We calculated net spin moments per atom for 9 crystals of space group C2/m that contain oxygen. The runs used r2SCAN in VASP. Results are in the table. The crystal structures were relaxed beforehand with PBE+U. Note on the mass column: it is taken from the formula and was not calculated.

```
crystal     mean atomic mass (u)  net moment per atom (μB)
RbCo2Ag7O6                 65.90                     0.000
Rb3FeAs2O8                 42.15                     0.000
BaFe4O6                    41.52                     0.000
V4HgO10                    37.62                     0.066
YFeGe2O7                   36.55                     0.000
Ca2Ni9O13                  34.02                     0.584
Mn2Ni3O8                   31.84                     0.769
BaVN2O8                    28.69                     0.083
Mg3Mn3CrO8                 27.85                     0.090
```

In most cases, a higher mean atomic mass goes with a smaller net spin moment per atom. Ca2Ni9O13 and BaVN2O8 do not fit. With 34.02 u against 28.69 u, Ca2Ni9O13 has the higher mean atomic mass. Its net spin moment per atom, 0.584 μB, is nonetheless larger than that of BaVN2O8, 0.083 μB. For crystals that contain iron (3 of them), the average net spin moment per atom is 0.000 μB. For the others it is 0.265 μB.